Here are 10 point defects in crystals that contain aluminium. We calculated their distance to the site's neighbours, maximum atomic spin moment and substitution energy with PBEsol, using the unnamed plane-wave code.

| crystal | crystal structure | defect | mean distance to neighbours (Å) | max. spin moment of an atom (μB) | substitution energy (eV) |
|---|---|---|---|---|---|
| Al2Fe6C | P4/mmm | Co-doped, cell of 36 atoms | 1.875 | 2.21 | -0.158 |
| AlN | wurtzite | C-doped, +2.4% biaxial strain in the (0001) plane, cell of 48 atoms | 1.976 | 0.33 | 4.768 |
| AlGaO3 | R-3 | Hg-doped, cell of 40 atoms | 2.226 | 0.18 | 6.340 |
| AlFeCo2 | Heusler | Ge-doped, cell of 32 atoms | 2.424 | 2.76 | 0.419 |
| AlAgO2 | Pna2_1 | P-doped, cell of 32 atoms | 2.357 | 0.20 | 4.438 |
| MnAlFe2 | Immm | Pb-doped, +0.75% biaxial strain in the (100) plane, cell of 32 atoms | 2.541 | 2.28 | 3.183 |
| LaAlO3 | R-3c | Ni-doped, cell of 70 atoms | 1.930 | 0.75 | 6.492 |
| Al4SeC2S | I-4 | Sb-doped, cell of 64 atoms | 2.580 | 0.22 | 3.548 |
| MnAlFeAu | F-43m | Cu-doped, cell of 32 atoms | 2.500 | 3.06 | 0.223 |
| VAl2Fe4W | P4/mmm | Zn-doped, cell of 32 atoms | 2.535 | 0.78 | 1.431 |

Which crystal has the largest distance to the site's neighbours? That's Sb-doped Al4SeC2S, at 2.580 Å. The smallest belongs to Co-doped Al2Fe6C, at 1.875 Å. Sort by the substitution energy and look at the distance to the site's neighbours. It jumps around. No clear relation. We treat neutral defects only. Atoms are exchanged with the pure elements when we compute the energies.